The following table covers 6 films that contain thallium and gives their band gap, electron affinity and ionisation energy as calculated with LDA in CP2K. These calculations use structures previously relaxed with PBEsol.

| crystal | crystal structure | film | band gap (eV) | electron affinity (eV) | ionisation energy (eV) |
|---|---|---|---|---|---|
| InTlS2(11-20) | R-3m | 3.8 Å | 1.51 | 4.44 | 5.9 |
| InTlTe2(101) | I4/mcm | 5.4 Å | 0.82 | 4.24 | 5.1 |
| VTl2CS(11-20) | P-6m2 | 3.5 Å | 0.22 | 3.64 | 3.9 |
| Tl2BiSbSe4(010) | C2/m | 4.2 Å | 1.43 | 3.57 | 5.0 |
| KTlCl2(10-10) | P-3m1 | 11.2 Å | 3.44 | 2.86 | 6.3 |
| NaTlGeF6(110) | F-43m | 8.8 Å | 5.11 | 2.82 | 7.9 |

In general, where the band gap is larger, the ionisation energy is higher too. Tl2BiSbSe4(010) and InTlTe2(101) go the other way. Tl2BiSbSe4(010) has the larger band gap, 1.43 eV against 0.82 eV, and still its ionisation energy is lower, 5.0 eV against 5.1 eV. NaTlGeF6(110) has the largest band gap in the table, at 5.11 eV, and VTl2CS(11-20) the smallest, at 0.22 eV.